### Table of density, mean nearest-neighbour distance, bulk modulus and shear modulus for crystals of space group I-42m

Here are 12 crystals of space group I-42m. For each I give the density, mean nearest-neighbour distance, bulk modulus and shear modulus as I calculated them at the PET-OMAD-S level with UPET.

| crystal | density (g/cm³) | mean nearest-neighbour distance (Å) | bulk modulus (GPa) | shear modulus (GPa) |
|---|---|---|---|---|
| ZnCu2GeS4 | 4.49 | 2.266 | 82 | 32.8 |
| ZrZnCu2S4 | 4.43 | 2.301 | 82 | 18.7 |
| Al4AsP3 | 2.72 | 2.379 | 79 | 40.8 |
| Li4Cu3AgS4 | 4.28 | 2.395 | 70 | 30.6 |
| GaAl3As4 | 4.09 | 2.458 | 66 | 36.7 |
| TaW14Mo | 18.45 | 2.584 | 294 | 125.4 |
| Cu2HgSiTe4 | 6.54 | 2.585 | 54 | 19.1 |
| Cu2HgI4 | 6.21 | 2.617 | 18 | 8.3 |
| Ag2HgSiTe4 | 6.43 | 2.633 | 45 | 14.0 |
| AlIn3Sb4 | 5.39 | 2.728 | 43 | 21.9 |
| Na4MgZn3As4 | 4.11 | 2.733 | 37 | 21.7 |
| K2HgSnTe4 | 5.72 | 2.998 | 19 | 8.7 |

The shear modulus ranges from 8.3 GPa for Cu2HgI4 up to 125.4 GPa for TaW14Mo. Where the bulk modulus is higher, the shear modulus is mostly higher as well. An exception I noticed is ZrZnCu2S4: its bulk modulus of 82 GPa is above the 66 GPa of GaAl3As4, but its shear modulus, 18.7 GPa, is lower than the 36.7 GPa I get for GaAl3As4. Cu2HgSiTe4 is another exception: its bulk modulus is higher than that of AlIn3Sb4 (54 GPa against 43 GPa), yet its shear modulus is lower (19.1 GPa against 21.9 GPa). The 4 crystals that contain mercury have a mean shear modulus of 12.5 GPa. For the others it is 41.1 GPa.

Keep in mind that a calculation like this does not show whether each crystal can be made, and a few exist only on paper.